### Calculated mean nearest-neighbour distance, Debye temperature and elastic constant C11 of crystals of space group P4/mmm

For each of 12 crystals of space group P4/mmm, the table gives the mean nearest-neighbour distance, Debye temperature and elastic constant C11 as calculated with MACE-MPA-0 in MACE 0.3.16.

| crystal | mean nearest-neighbour distance (Å) | elastic Debye temperature (K) | C11 (GPa) |
|---|---|---|---|
| ZnSiBi2 | 3.14 | 101.3 | 54.2 |
| BaSnTeO2 | 2.58 | 230.0 | 123.6 |
| Sc3AuRu2 | 2.79 | 326.8 | 228.6 |
| TaAlCo2 | 2.53 | 366.3 | 293.6 |
| MnAl2Ag | 2.64 | 367.9 | 213.4 |
| Sc2PCl3 | 2.57 | 402.5 | 124.5 |
| ZrHfSiB | 2.56 | 403.0 | 242.0 |
| HfTaSiC | 2.44 | 412.7 | 351.9 |
| Ba2TaInO6 | 2.21 | 439.9 | 270.1 |
| SrCaNb2O6 | 2.19 | 515.4 | 353.9 |
| La3Ti2AlO9 | 2.09 | 554.8 | 338.7 |
| ZrTiCN | 2.24 | 770.0 | 491.0 |

A higher elastic constant C11 mostly goes with a higher Debye temperature in these crystals. Counter to this, Sc3AuRu2 combines a higher elastic constant C11 than Sc2PCl3 (228.6 GPa against 124.5 GPa) with a lower Debye temperature (326.8 K against 402.5 K). No crystal in the table exceeds ZrTiCN in elastic constant C11 (491.0 GPa), and none falls below ZnSiBi2 (54.2 GPa).